The following table contains 8 crystals of four elements. For each, the band gap, effective electron mass and effective hole mass were computed with r2SCAN+D4 in VASP 6.6.1. The crystal structures used in these calculations had previously been relaxed with r2SCAN.

```
crystal       structure  band gap (eV)  electron mass (mₑ)  hole mass (mₑ)
Cs2Tl2Br3Cl3       Fmm2            0.9                0.28             0.5
ZnCd9Hg2S12          Cm            1.3                0.14             0.4
Mg3Zn2CdO6         P3m1            1.4                0.33             1.3
AlGa4As4P          Imm2            1.4                0.09             0.2
Zn2Cd9HgS12          Cm            1.5                0.16             0.4
MgCd2HgS4         I-42m            1.6                0.18             0.5
ZnInSiN3             Cc            2.0                0.25             0.8
SrCaC2O6         Pmc2_1            5.5                1.02             4.0
```

At the two ends of the range in effective hole mass are AlGa4As4P, with 0.2 mₑ, and SrCaC2O6, with 4.0 mₑ. Crystals with a larger effective electron mass tend to have a larger effective hole mass as well, although the relation is not strict. Not every pair follows the trend, however. Cs2Tl2Br3Cl3 has a larger effective electron mass than ZnInSiN3, with 0.28 mₑ compared with 0.25 mₑ, but its effective hole mass of 0.5 mₑ is smaller than the 0.8 mₑ of ZnInSiN3.